The table lists the degree of spin polarisation near the Fermi level, density of states near the Fermi level and maximum atomic spin moment of 7 crystals of four elements, calculated with PBEsol in SIESTA. The crystal structures were relaxed beforehand with a different method, PBE.

```
crystal     structure  degree of spin polarisation (%)  DOS within 0.2 eV of the Fermi level (states/eV per atom)  max. spin moment of an atom (μB)
CaMgV2P4       P4/mmm                            71.82                                                        0.8                              1.28
FeCoNi5Pt      P4/mmm                            69.36                                                        1.2                              2.83
CoCuAu2Pd2         Pm                            64.27                                                        1.0                              1.99
Mn4AlGaB4        C2/m                            35.02                                                        0.6                              0.45
ZrRuPb2O6      P4/mmm                            26.13                                                        0.3                              1.22
KLaRu2O6       P4/mmm                            13.86                                                        0.7                              0.30
MnCuAuPt         Pmm2                             3.13                                                        0.3                              4.00
```

As a tendency, the density of states near the Fermi level grows with the degree of spin polarisation near the Fermi level across these crystals. Compare CaMgV2P4 and FeCoNi5Pt: the degree of spin polarisation near the Fermi level is 71.82 % for CaMgV2P4 and 69.36 % for FeCoNi5Pt, yet the density of states near the Fermi level of CaMgV2P4, 0.8 states/eV per atom, is lower than that of FeCoNi5Pt, 1.2 states/eV per atom. Of all entries, CaMgV2P4 has the highest degree of spin polarisation near the Fermi level, 71.82 %, and MnCuAuPt the lowest, 3.13 %.